Using VASP 6.6.1 at the revTPSS level, the minimum direct gaps were computed for 13 crystals of three elements, and the table below reports them. A prior relaxation with PBE provided the crystal structures on which these calculations are based. The mean atomic mass is not a calculated result. It follows directly from the chemical formula.

| crystal | structure | minimum direct gap (eV) | mean atomic mass (u) |
|---|---|---|---|
| Cs4Sb3As3 | Cm | 0.5 | 112 |
| CsAuBr3 | I4/mmm | 0.8 | 114 |
| LiGaS2 | R3m | 0.9 | 35 |
| TiSiO4 | Cmmm | 1.2 | 23 |
| AlCuTe2 | I-42d | 1.2 | 86 |
| LiCoO2 | P6_3mc | 1.4 | 24 |
| HfWO5 | I4mm | 1.6 | 63 |
| Li2SnN2 | P-3m1 | 2.0 | 32 |
| Ga3AlN4 | P3m1 | 2.0 | 37 |
| ZrTiO4 | P2_1/m | 2.9 | 34 |
| CsLaCl4 | R-3m | 4.4 | 69 |
| LaLuO3 | R-3c | 4.4 | 72 |
| Lu2Si2O7 | C2/m | 4.9 | 47 |

The values for minimum direct gap and mean atomic mass appear unrelated in this table. The largest minimum direct gap in this set belongs to Lu2Si2O7 (4.9 eV), and the smallest minimum direct gap belongs to Cs4Sb3As3 (0.5 eV).